Effective hole mass and band gap across crystals that contain selenium

For 7 crystals that contain selenium I calculated the effective hole mass and band gap with vdW-DF-C09, using SIESTA, and collected the results in the table below. Before these calculations, the structures had been relaxed with a different method, rev-vdW-DF2. Keep in mind that the mean atomic mass comes from the formula, not from the calculations.

<table>
<tr><th>crystal</th><th>structure</th><th>hole mass (mₑ)</th><th>band gap (eV)</th><th>mean atomic mass (u)</th></tr>
<tr><td>WMo3Te6Se2</td><td>P3m1</td><td>1.512</td><td>0.585</td><td>116</td></tr>
<tr><td>Mo4Te7Se</td><td>Pm</td><td>1.794</td><td>0.662</td><td>113</td></tr>
<tr><td>WMo3Te5Se3</td><td>P3m1</td><td>1.005</td><td>0.351</td><td>112</td></tr>
<tr><td>W2Mo2TeSe7</td><td>P3m1</td><td>1.466</td><td>0.605</td><td>103</td></tr>
<tr><td>MoTeSe</td><td>Cm</td><td>1.545</td><td>0.584</td><td>101</td></tr>
<tr><td>Ge2TeSe</td><td>Pmc2_1</td><td>0.279</td><td>0.396</td><td>88</td></tr>
<tr><td>Sn2SeS</td><td>Pmn2_1</td><td>0.251</td><td>0.645</td><td>87</td></tr>
</table>

As a rough rule, crystals with a higher mean atomic mass here also tend to have a larger effective hole mass, though not in every case. Compare WMo3Te5Se3 with MoTeSe. Although WMo3Te5Se3 has the higher mean atomic mass, 112 u against 101 u, its effective hole mass of 1.005 mₑ is smaller than that of MoTeSe, 1.545 mₑ.